For 10 films that contain carbon, mean nearest-neighbour distance, surface energy and density of states near the Fermi level were calculated with PBEsol using the unnamed plane-wave code and are tabulated below.

<table>
<tr><th>crystal</th><th>crystal structure</th><th>film</th><th>mean nearest-neighbour distance (Å)</th><th>surface energy (J/m²)</th><th>DOS within 0.2 eV of the Fermi level (states/eV per atom)</th></tr>
<tr><td>Ti2GaC(10-10)</td><td>P6_3/mmc</td><td>5.3 Å</td><td>2.207</td><td>2.66</td><td>0.92</td></tr>
<tr><td>V3Al2WC2(11-20)</td><td>P3m1</td><td>5.8 Å</td><td>2.128</td><td>3.11</td><td>0.76</td></tr>
<tr><td>Ta2Mo2CN(100)</td><td>I-4m2</td><td>8.7 Å</td><td>2.088</td><td>2.36</td><td>0.73</td></tr>
<tr><td>Ta3CN2(010)</td><td>Cm</td><td>7.4 Å</td><td>2.121</td><td>3.26</td><td>0.54</td></tr>
<tr><td>ZrWC2(11-20)</td><td>P-6m2</td><td>9.3 Å</td><td>2.134</td><td>3.59</td><td>0.54</td></tr>
<tr><td>NbC(110)</td><td>rock salt</td><td>9.4 Å</td><td>2.158</td><td>3.35</td><td>0.42</td></tr>
<tr><td>Y2CO(10-10)</td><td>R-3m</td><td>5.0 Å</td><td>2.218</td><td>2.03</td><td>0.38</td></tr>
<tr><td>TiVC2(110)</td><td>P4/mmm</td><td>12.6 Å</td><td>2.051</td><td>1.55</td><td>0.35</td></tr>
<tr><td>ZrTa2C3(100)</td><td>P2_1/m</td><td>16.6 Å</td><td>2.179</td><td>3.47</td><td>0.30</td></tr>
<tr><td>ScTaC2(11-20)</td><td>R-3m</td><td>9.5 Å</td><td>2.129</td><td>3.39</td><td>0.28</td></tr>
</table>

Ti2GaC(10-10) has the highest density of states near the Fermi level (0.92 states/eV per atom), ScTaC2(11-20) the lowest density of states near the Fermi level (0.28 states/eV per atom). Surface energy and density of states near the Fermi level show no clear relation in this table.